Using Quantum ESPRESSO 7.5 with PBEsol, the minimum direct gap and density were calculated for 18 crystals that contain tellurium, and the results are collected in the table below.

| crystal | structure | minimum direct gap (eV) | density (g/cm³) |
|---|---|---|---|
| SnPb4Te5 | I4/mmm | 0.4 | 8.0 |
| Ge5Te2Se2S | Cm | 0.3 | 5.8 |
| Cd5Te4Se | I-4m2 | 0.5 | 5.8 |
| Cd4Te3Se | Pmm2 | 0.4 | 5.8 |
| Cd4Te3Se | Pm | 0.4 | 5.8 |
| ZnGa2Te4 | I-4 | 1.1 | 5.8 |
| Cd2TeSe | Pmc2_1 | 0.5 | 5.7 |
| Zn4Te3S | Cm | 0.6 | 5.5 |
| ZnBe3Te4 | R3m | 2.4 | 5.3 |
| RbTe | Pbam | 1.0 | 4.7 |
| Mg3Te2S | P-3m1 | 1.2 | 4.4 |
| Zn3Be2TeS4 | R3m | 1.4 | 4.2 |
| SrTe2C2N2 | C2/c | 2.2 | 4.1 |
| Mg2TeS | R-3m | 0.9 | 4.0 |
| Cs3AuTe | P6_3/mmc | 2.0 | 4.0 |
| Ca4Te3Se | P-4m2 | 2.3 | 3.6 |
| Mg2TeSe | I-42d | 2.3 | 3.6 |
| Mg2TeSe | P3m1 | 1.7 | 3.6 |

If the table is split, the 4 crystals that contain magnesium give a mean density of 3.9 g/cm³, and the remaining crystals give 5.3 g/cm³. On the whole, the minimum direct gap tends to be smaller where the density is higher. An exception is ZnBe3Te4: its density is higher than that of Mg2TeS (5.3 g/cm³ against 4.0 g/cm³), yet its minimum direct gap is larger (2.4 eV against 0.9 eV).